## Tabulated work function and mean nearest-neighbour distance of films with (001) faces

Listed below are 13 films with (001) faces together with their work function and mean nearest-neighbour distance, as calculated with PBEsol using VASP 6.6.1.

```
crystal           crystal structure                     film  work function (eV)  mean nearest-neighbour distance (Å)
ScN(001)                          –  11 Å, Sc at the surface                 3.6                                2.188
NiSi(001)                         –  11 Å, Ni at the surface                 4.5                                2.259
CoRuSi2(001)                   P2_1                    9.2 Å                 4.6                                2.325
OsSbSe(001)                  P2_1/c                    8.8 Å                 4.7                                2.456
AlCu3Sn(001)                      –  10 Å, Sn at the surface                 4.4                                2.471
Cu(001)                           –  11 Å, Cu at the surface                 4.7                                2.501
Ir2Ru3(001)                       –   9 Å, Ir at the surface                 5.5                                2.628
Ba3Pt2Si3Ge(001)                  –  10 Å, Ge at the surface                 3.2                                2.634
NiAuSn(001)                       –  12 Å, Sn at the surface                 4.5                                2.651
Ti2Al3Pt(001)                     –  12 Å, Pt at the surface                 4.0                                2.672
InAu(001)                         –   9 Å, Au at the surface                 4.6                                2.773
SrIn2Pt(001)                   Cmcm                    3.9 Å                 3.7                                2.824
Pb(001)                         fcc                    7.4 Å                 3.8                                3.453
```

Among these crystals, Ir2Ru3(001) has the largest work function, at 5.5 eV, and Ba3Pt2Si3Ge(001) the smallest, at 3.2 eV. Within this set, the mean nearest-neighbour distance does not follow the work function in any clear way. Of the crystals in the table, 3 contain platinum. Their mean work function is 3.6 eV, against 4.5 eV for the others.